Calculations with r2SCAN in GPAW gave the minimum direct gap and effective hole mass of 14 crystals that contain bismuth, which are listed in the table. No calculation was needed for the mean atomic mass, which followed from the formula.

```json
[
  {"crystal": "BiO2", "structure": "C2/c", "mean atomic mass (u)": 80.3, "minimum direct gap (eV)": 1.73, "hole mass (mₑ)": 2.071},
  {"crystal": "BiCl3", "structure": "P6_3/m", "mean atomic mass (u)": 78.8, "minimum direct gap (eV)": 3.63, "hole mass (mₑ)": 1.896},
  {"crystal": "LaBiO3", "structure": "P-3m1", "mean atomic mass (u)": 79.2, "minimum direct gap (eV)": 2.93, "hole mass (mₑ)": 1.881},
  {"crystal": "ZrCoBi", "structure": "half-Heusler", "mean atomic mass (u)": 119.7, "minimum direct gap (eV)": 1.89, "hole mass (mₑ)": 1.163},
  {"crystal": "Cs2NaBiI6", "structure": "Fm-3m", "mean atomic mass (u)": 125.9, "minimum direct gap (eV)": 2.83, "hole mass (mₑ)": 1.011},
  {"crystal": "YBiO3", "structure": "P-3m1", "mean atomic mass (u)": 69.2, "minimum direct gap (eV)": 2.74, "hole mass (mₑ)": 0.984},
  {"crystal": "TaBiO4", "structure": "P-4m2", "mean atomic mass (u)": 75.7, "minimum direct gap (eV)": 1.60, "hole mass (mₑ)": 0.830},
  {"crystal": "Y3BiSe2O4", "structure": "Amm2", "mean atomic mass (u)": 69.8, "minimum direct gap (eV)": 2.57, "hole mass (mₑ)": 0.649},
  {"crystal": "Bi2Se3", "structure": "Pnma", "mean atomic mass (u)": 131.0, "minimum direct gap (eV)": 1.27, "hole mass (mₑ)": 0.557},
  {"crystal": "Cs2AgBiBr6", "structure": "Fm-3m", "mean atomic mass (u)": 106.2, "minimum direct gap (eV)": 2.68, "hole mass (mₑ)": 0.389},
  {"crystal": "TaPb2BiO6", "structure": "Fm-3m", "mean atomic mass (u)": 90.0, "minimum direct gap (eV)": 1.18, "hole mass (mₑ)": 0.334},
  {"crystal": "Li3Bi", "structure": "Fm-3m", "mean atomic mass (u)": 57.4, "minimum direct gap (eV)": 1.56, "hole mass (mₑ)": 0.243},
  {"crystal": "Ca4Bi2O", "structure": "I4/mmm", "mean atomic mass (u)": 84.9, "minimum direct gap (eV)": 1.50, "hole mass (mₑ)": 0.234},
  {"crystal": "CaMg2Bi2", "structure": "P-3m1", "mean atomic mass (u)": 101.3, "minimum direct gap (eV)": 1.21, "hole mass (mₑ)": 0.155}
]
```

A larger minimum direct gap tended to go with a larger effective hole mass. Against this, Cs2NaBiI6 had a larger minimum direct gap than BiO2 (2.83 eV and 1.73 eV), while its effective hole mass was smaller (1.011 mₑ and 2.071 mₑ). BiCl3 had the largest minimum direct gap, at 3.63 eV, and TaPb2BiO6 the smallest, at 1.18 eV.